## Results for films with (110) faces: density of states near the Fermi level and work function

Here I collect 6 films with (110) faces together with their density of states near the Fermi level and work function. All values come from my own PBE+D3 calculations in CP2K. For the structures I relied on a prior relaxation with PBE, a separate method from the one behind these numbers.

| crystal | crystal structure | film | DOS within 0.2 eV of the Fermi level (states/eV per atom) | work function (eV) |
|---|---|---|---|---|
| LaB6(110) | Pm-3m | 14.7 Å | 0.2 | 5.04 |
| Cu(110) | fcc | 3.9 Å | 0.3 | 4.41 |
| MgAlAg2(110) | Heusler | 6.9 Å | 0.3 | 4.25 |
| SrSi2(110) | I4_1/amd | 4.7 Å | 0.3 | 3.10 |
| KTl2Bi(110) | Heusler | 8.6 Å | 0.4 | 3.06 |
| In(110) | bcc | 13.5 Å | 0.5 | 3.82 |

The work function ranges from 3.06 eV for KTl2Bi(110) up to 5.04 eV for LaB6(110). As a rough rule, the larger the work function, the lower the density of states near the Fermi level, with some exceptions. I would point to In(110) and SrSi2(110) as a case that goes against this. Although In(110) has the larger work function (3.82 eV, compared with 3.10 eV), its density of states near the Fermi level (0.5 states/eV per atom) is higher than that of SrSi2(110) (0.3 states/eV per atom).